The gap between filled and empty levels and maximum atomic spin moment of point defects in crystals that contain silicon

The entries of the following table give the gap between filled and empty levels and maximum atomic spin moment of 11 point defects in crystals that contain silicon, as computed with vdW-DF-cx in SIESTA 5.4.2. The crystal structures were not relaxed with the method used for the properties but, in a preceding step, with PBEsol.

| crystal | crystal structure | defect | gap between filled and empty levels (eV) | max. spin moment of an atom (μB) |
|---|---|---|---|---|
| SiO2 | Pna2_1 | H interstitial, cell of 25 atoms | 3.26 | 0.8 |
| TiSiO4 | P2/c | 4.17% N | 1.08 | 0.7 |
| SiGeSnN4 | Pm | 12.5% C | 0.43 | 0.6 |
| Si3N4 | P6_3/m | C-doped, cell of 28 atoms | 0.14 | 0.5 |
| HfTiSi2O8 | I-4m2 | Si vacancy (site 1 of 2), cell of 35 atoms | 0.03 | 1.2 |
| Si3Ge3N8 | R3 | Si vacancy, cell of 27 atoms | 0.00 | 0.6 |
| MgSiO3 | Pnma | Si vacancy, cell of 39 atoms | 0.00 | 0.4 |
| Mg2HfSiO6 | R3 | Ga-doped, cell of 40 atoms | 0.00 | 0.1 |
| SiC | P3m1 | Si interstitial, cell of 41 atoms | 0.00 | 0.0 |
| SiCO4 | C222_1 | B-doped, cell of 24 atoms | 0.00 | 0.2 |
| SnSiO4 | Cmmm | B-doped, cell of 24 atoms | 0.00 | 0.3 |

- The two ends of the range in maximum atomic spin moment are marked by the Si vacancy in HfTiSi2O8, with 1.2 μB, and by the Si interstitial in SiC, with 0.0 μB.
- Sorting the crystals by maximum atomic spin moment reveals a general tendency for the gap between filled and empty levels to be larger where the maximum atomic spin moment is larger.
- Comparing the Si vacancy in HfTiSi2O8 with TiSiO4 with 4.17% N shows a departure from the tendency: the Si vacancy in HfTiSi2O8 has the larger maximum atomic spin moment (1.2 μB versus 0.7 μB) but the smaller gap between filled and empty levels (0.03 eV versus 1.08 eV).